### Results for crystals of space group P-3m1 that contain copper: band gaps

We calculate the band gaps of 11 crystals of space group P-3m1 that contain copper with r2SCAN, using GPAW, and collect the values in the table below. Before these calculations, the crystal structures are relaxed with PBE. The mean atomic mass is given by the formula and is not a calculated result.

```
crystal     band gap (eV)  mean atomic mass (u)
K3Cr2CuO8           1.199                  29.5
AlGaCu2O4           1.505                  36.0
ScGaCu2O4           1.160                  38.2
AlGa3Cu4O8          1.226                  38.6
ScGa3Cu4O8          1.056                  39.8
Al3Cu2              0.000                  41.6
Ga3InCu4O8          0.752                  44.1
Al3NiCu2            0.000                  44.5
Al2CuRu3            0.000                  70.1
LiIn2Cu3            0.000                  71.2
CuAu2               0.000                 152.5
```

- Where the band gap is larger, the mean atomic mass is mostly lower.
- AlGaCu2O4 and K3Cr2CuO8 go against this tendency: AlGaCu2O4 has the larger band gap (1.505 eV against 1.199 eV), yet its mean atomic mass is higher (36.0 u against 29.5 u).
- The 6 crystals that contain oxygen have a mean band gap of 1.150 eV, the others a mean of 0.000 eV.